### A comparison of Young's modulus and elastic constant C11 across crystals that contain gold

For 6 crystals that contain gold, we collect here the Young's modulus and elastic constant C11 as obtained from GFN1-xTB calculations carried out in tblite 0.8.0.

```
crystal            Young's modulus (GPa)  C11 (GPa)
Nb7Au (Im-3m)                     130.13        153
Cu3AuCl4 (I4/mmm)                  42.79        109
Zr2AuSe4 (spinel)                  44.82         87
Cu5AuCl6 (R3)                      27.59         68
Ag3AuCl4 (P-43m)                   15.60         48
Ag5AuCl6 (R3)                      15.59         48
```

On the whole, the elastic constant C11 is higher where the Young's modulus is higher, although the trend is not strict. Not every pair follows this pattern. Although Zr2AuSe4 has a higher Young's modulus than Cu3AuCl4, 44.82 GPa versus 42.79 GPa, its elastic constant C11 of 87 GPa is lower than that of Cu3AuCl4, which is 109 GPa.